For 13 crystals that contain palladium we calculated the formation energy and shear modulus with PET-OMat-S, using UPET 0.3.1, and the results are collected in the following table. Unlike the other columns, the mean atomic mass is not calculated here but taken from the formula.

| crystal | structure | formation energy (eV/atom) | shear modulus (GPa) | mean atomic mass (u) |
|---|---|---|---|---|
| Co4Pd | I4/mmm | 0.04 | 88.17 | 68.4 |
| Fe2PdPt | P4/mmm | -0.15 | 82.66 | 103.3 |
| CrNiPdPt | Cmmm | -0.01 | 85.25 | 103.0 |
| Li2Cd2Pd7Pt5 | I-42m | -0.28 | 43.97 | 122.4 |
| Co6NiPd | Pm | 0.05 | 91.03 | 64.8 |
| MnCoNi2Pd2Pt2 | Pmmm | -0.13 | 79.36 | 104.3 |
| CoNi4PdSi12 | Cmmm | -0.35 | 41.31 | 41.0 |
| Ni6Pd | Immm | 0.02 | 81.80 | 65.5 |
| Pd5Pt3Si8 | Cm | -0.59 | 62.96 | 83.9 |
| Sr2Pd3Pt | R-3m | -0.70 | 34.75 | 114.9 |
| La2Zn3Ni3PdGe3 | P3m1 | -0.48 | 39.80 | 81.2 |
| CoNiPd | P3m1 | 0.07 | 81.42 | 74.7 |
| MnCoPdPt5 | Pmm2 | -0.18 | 72.49 | 149.5 |

The shear modulus and the formation energy mostly rise together here. The tendency does not hold everywhere. Compare CrNiPdPt and CoNiPd: the shear modulus is 85.25 GPa for CrNiPdPt and 81.42 GPa for CoNiPd, while the formation energy is -0.01 eV/atom for CrNiPdPt and 0.07 eV/atom for CoNiPd, so the formation energy of CrNiPdPt is lower. Likewise, Pd5Pt3Si8 has a higher shear modulus than CoNi4PdSi12 (62.96 GPa and 41.31 GPa, respectively), while its formation energy is lower (-0.59 eV/atom against -0.35 eV/atom).

Calculations of this kind do not show whether all of these crystals can actually be made, and some of them exist only on paper.